For 11 films with (11-20) faces, the surface energy, density of states near the Fermi level and work function were calculated with PBEsol, using Quantum ESPRESSO, and are summarised in the table.

```
crystal	crystal structure	film	surface energy (J/m²)	DOS within 0.2 eV of the Fermi level (states/eV per atom)	work function (eV)
TiAlN2(11-20)	R-3m	4.3 Å	3.2	0.610	3.7
CaSi2(11-20)	R-3m	3.9 Å	1.0	0.471	3.6
Nb2PC(11-20)	P6_3/mmc	6.5 Å	2.8	0.597	4.1
VGe2Sb(11-20)	R3m	5.4 Å	0.7	0.496	4.3
HfNbCN(11-20)	P3m1	7.7 Å	3.4	0.623	3.9
Si2GeC(11-20)	R3m	5.3 Å	1.3	0.472	5.0
AlCu(11-20)	R-3m	9.6 Å	1.3	0.387	4.4
VN(11-20)	WC type	8.1 Å	3.7	0.623	4.2
HfTaN2(11-20)	P-6m2	6.0 Å	2.7	0.439	4.1
Si3C(11-20)	P3m1	10.1 Å	0.6	0.179	4.7
WMo2N3(11-20)	P-6m2	4.3 Å	2.3	0.647	4.3
```

On the whole, the density of states near the Fermi level is higher where the surface energy is higher, although the tendency is not strict. An exception is seen for TiAlN2(11-20) and WMo2N3(11-20): TiAlN2(11-20) has the higher surface energy of the two (3.2 J/m² against 2.3 J/m²), yet its density of states near the Fermi level is lower (0.610 states/eV per atom against 0.647 states/eV per atom).